## Films with (100) faces: electron affinity, ionisation energy and band gap

Below, the table shows the electron affinity, ionisation energy and band gap of 9 films with (100) faces, as we calculate them with SCAN in VASP 6.6.1. The crystal structures come from an earlier relaxation with r2SCAN.

| crystal | crystal structure | film | electron affinity (eV) | ionisation energy (eV) | band gap (eV) |
|---|---|---|---|---|---|
| GeSiC2(100) | P-4m2 | 7.9 Å, H-capped | 2.455 | 4.888 | 2.4 |
| SiSn(100) | Imm2 | 8.4 Å, H-capped | 3.385 | 4.704 | 1.3 |
| CO2(100) | P4_12_12 | 8.1 Å | 3.404 | 8.751 | 5.3 |
| SiGe(100) | Ama2 | 9.8 Å, H-capped | 3.463 | 4.671 | 1.2 |
| Al4GaSb5(100) | Imm2 | 4.4 Å | 3.720 | 5.282 | 1.6 |
| In3SbAsP(100) | Imm2 | 8.9 Å | 4.041 | 4.834 | 0.8 |
| Cd2Sn3O8(100) | C2/m | 10.6 Å | 4.436 | 6.587 | 2.2 |
| ZrSiSe(100) | P4/nmm | 7.2 Å | 4.654 | 4.865 | 0.2 |
| Al3Ga2Sb5(100) | Imm2 | 6.5 Å | 4.786 | 4.967 | 0.2 |

- As a rule, the table shows a smaller band gap for crystals whose electron affinity is larger.
- Compared with SiGe(100), Cd2Sn3O8(100) goes against the trend. It has a larger electron affinity, 4.436 eV instead of 3.463 eV, and still its band gap of 2.2 eV is larger than the 1.2 eV of SiGe(100).
- With an electron affinity of 3.385 eV for SiSn(100) and 3.404 eV for CO2(100), the two crystals are almost equal in this respect, yet the band gap is 1.3 eV for SiSn(100) and 5.3 eV for CO2(100).